Bulk modulus, Debye temperature and Young's modulus for a set of crystals of four elements

Calculated with PET-OMAD-S in UPET, the bulk modulus, Debye temperature and Young's modulus of 12 crystals of four elements are summarized in the following table.

| crystal | structure | bulk modulus (GPa) | elastic Debye temperature (K) | Young's modulus (GPa) |
|---|---|---|---|---|
| YSc2Al2N5 | R3m | 202.4 | 805 | 334 |
| YSc2AlN4 | Cmme | 193.3 | 802 | 345 |
| Sc3AlBN5 | Cm | 180.7 | 770 | 254 |
| YSc4InN6 | Cm | 186.4 | 697 | 310 |
| HfTi2MoC4 | C2/m | 249.0 | 656 | 388 |
| Si2SnPbO8 | Cmmm | 218.0 | 599 | 272 |
| SiGePbN4 | I2_12_12_1 | 144.8 | 426 | 160 |
| ZnSiAsP | I2_12_12_1 | 79.3 | 411 | 118 |
| GaBSbAs | R3m | 79.1 | 354 | 121 |
| Hf2Sn2TeS7 | Cm | 38.4 | 230 | 56 |
| Ga2CuAgSe4 | P1 | 59.2 | 216 | 51 |
| Cs2TeBr3Cl3 | Fmm2 | 10.8 | 121 | 14 |

Crystals with a higher Debye temperature tend to have a higher Young's modulus as well. One departure from this trend involves YSc2Al2N5 and HfTi2MoC4: although the Debye temperature of YSc2Al2N5 is higher (805 K versus 656 K), its Young's modulus, 334 GPa, is lower than that of HfTi2MoC4, 388 GPa.

At 805 K, the Debye temperature of YSc2Al2N5 is the highest in the table. That of Cs2TeBr3Cl3, 121 K, is the lowest. Separating the 4 crystals that contain scandium from the rest gives mean Debye temperatures of 768 K and 377 K, respectively. Not all of these crystals are necessarily accessible, since calculations of this kind do not address whether they can be made, and some exist only on paper.